The table lists the density and mean nearest-neighbour distance of 9 crystals of two elements. All values were calculated with PW91 in SIESTA 5.4.2.

```
crystal   structure  density (g/cm³)  mean nearest-neighbour distance (Å)
ZrIr3    Cu3Au type             17.6                                2.815
TaAu      CsCl type             17.5                                2.857
MnPd3    Cu3Au type             10.3                                2.777
Ag4Bi          Ccce              9.6                                2.879
CoGe          P2_13              8.7                                2.390
ZrSi2          Cmcm              4.8                                2.594
TiO2       P4_2/nmc              4.4                                1.898
Li3Ag         Fm-3m              3.2                                2.775
SiC            P3m1              3.1                                1.904
```

Of all entries, ZrIr3 has the highest density: 17.6 g/cm³. At the other end is SiC, with 3.1 g/cm³. There is a positive tendency. Where the density is higher, the mean nearest-neighbour distance is mostly larger too.

Not every pair fits. For ZrIr3 the density is 17.6 g/cm³ and the mean nearest-neighbour distance is 2.815 Å. For Ag4Bi they are 9.6 g/cm³ and 2.879 Å. The mean nearest-neighbour distance of ZrIr3 is smaller, although its density is higher. Likewise, the density of CoGe, 8.7 g/cm³, is higher than that of Li3Ag, 3.2 g/cm³. The mean nearest-neighbour distance of CoGe is smaller, however: 2.390 Å compared with 2.775 Å.